### The substitution energy and density of states near the Fermi level of gallium-doped crystals

In the table, 10 gallium-doped crystals appear with their substitution energy and density of states near the Fermi level. Each value was calculated with PBEsol in GPAW.

```
crystal	crystal structure	defect	substitution energy (eV)	DOS within 0.4 eV of the Fermi level (states/eV per atom)
Li	hcp	Ga-doped, cell of 72 atoms	-0.72	0.460
TaNbWSi6	P2	Ga-doped, cell of 36 atoms	0.42	0.309
FeCu2GeS4	I-42m	Ga-doped, cell of 32 atoms	-0.80	0.384
CdSnSe2	P4/mmm	Ga-doped, cell of 32 atoms	0.07	0.200
Si2GeC	Pmn2_1	Ga-doped, cell of 32 atoms	-0.45	0.159
HfTi3Si8	C222	Ga-doped, cell of 24 atoms	0.63	0.385
Ti2CuS4	spinel	Ga-doped, cell of 28 atoms	0.05	0.539
Ti4Sb3	I-43d	Ga-doped, cell of 28 atoms	0.27	0.872
Pt2SiGe	P2_1/m	Ga-doped, cell of 32 atoms	-0.26	0.246
WSiGe	Cm	Ga-doped, cell of 36 atoms	0.36	0.221
```

Reading down the column, we found the highest substitution energy for Ga-doped HfTi3Si8 (0.63 eV) and the lowest substitution energy for Ga-doped FeCu2GeS4 (-0.80 eV). Knowing the density of states near the Fermi level of a crystal in this set did not tell us much about its substitution energy.

We treated the defects as neutral and referred their energies to the pure elements as the source and sink of atoms.